# Minimum direct gap, mean nearest-neighbour distance and electronic permittivity for a set of crystals that contain selenium

We report calculated minimum direct gap, mean nearest-neighbour distance and electronic permittivity for 9 crystals that contain selenium. Calculations used PBEsol in VASP 6.6.1. Mean atomic masses are derived from the formulae and do not result from the calculations.

```
crystal,mean atomic mass (u),minimum direct gap (eV),mean nearest-neighbour distance (Å),electronic relative permittivity
K2CdSe2O6 (R-3m),40,4.01,1.966,3.25
BaSeO3 (P2_1/m),53,3.72,1.924,3.52
RbAuSe (Cmcm),120,1.95,2.760,4.87
Mg2Zn2Se3S (P3m1),56,1.78,2.438,5.71
NaGaSe2 (I-42d),63,1.74,2.528,5.62
Cs4SeS4 (P-43m),82,1.59,2.871,4.40
Y2Se3 (P-3m1),83,1.50,2.822,8.99
KAu3Se2 (P-3m1),131,1.38,2.643,8.22
VCu3SeS3 (R3m),52,1.35,2.240,7.83
```

Among the listed crystals, electronic permittivity is highest for Y2Se3 (8.99) and lowest for K2CdSe2O6 (3.25). The data show a general trend of electronic permittivity falling with increasing minimum direct gap. For Mg2Zn2Se3S and Cs4SeS4 the trend does not hold: Mg2Zn2Se3S has the larger minimum direct gap (1.78 eV, 1.59 eV for Cs4SeS4), and its electronic permittivity of 5.71 is higher than the 4.40 of Cs4SeS4.